Results for crystals with the fcc structure: density of states near the Fermi level and lattice parameter a

For 9 crystals with the fcc structure we compute the density of states near the Fermi level and lattice parameter a with PBE in Quantum ESPRESSO 7.5. The table gives the values.

| crystal | DOS within 0.2 eV of the Fermi level (states/eV per atom) | a (Å) |
|---|---|---|
| Cr | 1.845 | 3.622 |
| Ba | 1.677 | 6.367 |
| Lu | 1.543 | 4.865 |
| Hf | 1.522 | 4.484 |
| Zr | 1.516 | 4.530 |
| Ta | 1.224 | 4.222 |
| Co | 1.167 | 3.519 |
| Sb | 0.721 | 4.793 |
| Cd | 0.393 | 4.512 |

Among the crystals, Ba reaches the largest lattice parameter a with 6.367 Å, while Co shows the smallest lattice parameter a with 3.519 Å. Comparing the density of states near the Fermi level with the lattice parameter a, we see no consistent pattern.